**On the density and mean nearest-neighbour distance of crystals that contain aluminium**

Collected below are the density and mean nearest-neighbour distance of 9 crystals that contain aluminium, obtained from PBE calculations carried out with SIESTA. The column for mean atomic mass stands apart from the others, being derived from the formula rather than calculated.

\begin{tabular}{lrrrr}
\hline
crystal & structure & density (g/cm³) & mean atomic mass (u) & mean nearest-neighbour distance (Å) \\
\hline
AlInBi2 & P-4m2 & 6.280 & 139.94 & 2.8538 \\
Al2Te3 & R-3c & 5.204 & 87.35 & 2.7966 \\
AlW2 & Fmmm & 13.795 & 131.55 & 2.7052 \\
Al2RhMo & P4/mmm & 7.236 & 63.21 & 2.6646 \\
TiAlAs & Fdd2 & 5.134 & 49.92 & 2.6572 \\
V12AlSn3 & Pmmm & 6.835 & 62.15 & 2.4850 \\
Al7Co4Ir & Pmmm & 5.671 & 51.40 & 2.4337 \\
Sr2AlBiO6 & P4/mmm & 6.129 & 50.72 & 2.1383 \\
V2AlO4 & spinel & 4.634 & 27.55 & 1.8501 \\
\hline
\end{tabular}

A higher mean atomic mass generally goes along with a larger mean nearest-neighbour distance in this table. A comparison of Al7Co4Ir with TiAlAs runs the other way. With 51.40 u against 49.92 u, the mean atomic mass of Al7Co4Ir is higher, while its mean nearest-neighbour distance, 2.4337 Å against 2.6572 Å, is smaller.